Crystals that contain calcium: density, mean nearest-neighbour distance, minimum direct gap and formation energy

This page collects calculated density, mean nearest-neighbour distance, minimum direct gap and formation energy for 6 crystals that contain calcium. The calculations used PBEsol as implemented in VASP.

| crystal | structure | density (g/cm³) | mean nearest-neighbour distance (Å) | minimum direct gap (eV) | formation energy (eV/atom) |
|---|---|---|---|---|---|
| CaLiNbSnO6 | F-43m | 4.69 | 2.13 | 3.49 | -2.3695 |
| Ca2IN | R-3m | 4.15 | 2.67 | 2.34 | -1.3511 |
| Ca2SiSnP4 | I-4 | 3.14 | 2.42 | 1.72 | -0.5776 |
| Ca3LaTa3O12 | R3m | 6.91 | 2.03 | 3.12 | -3.1254 |
| CaZrNi2Sb2 | R3m | 6.90 | 2.59 | 0.82 | -0.7643 |
| CaNbVO6 | Cm | 4.02 | 1.85 | 2.60 | -2.8078 |

- The formation energy mostly runs against the minimum direct gap. A crystal whose minimum direct gap is larger usually has a lower formation energy.
- The tendency does not hold for CaLiNbSnO6 and Ca3LaTa3O12. With a minimum direct gap of 3.49 eV against 3.12 eV, CaLiNbSnO6 still has a formation energy of -2.3695 eV/atom, which is higher than the -3.1254 eV/atom of Ca3LaTa3O12.
- The largest minimum direct gap in the table belongs to CaLiNbSnO6 (3.49 eV), the smallest to CaZrNi2Sb2 (0.82 eV).
- The 3 crystals that contain oxygen have a mean minimum direct gap of 3.07 eV, the others one of 1.63 eV.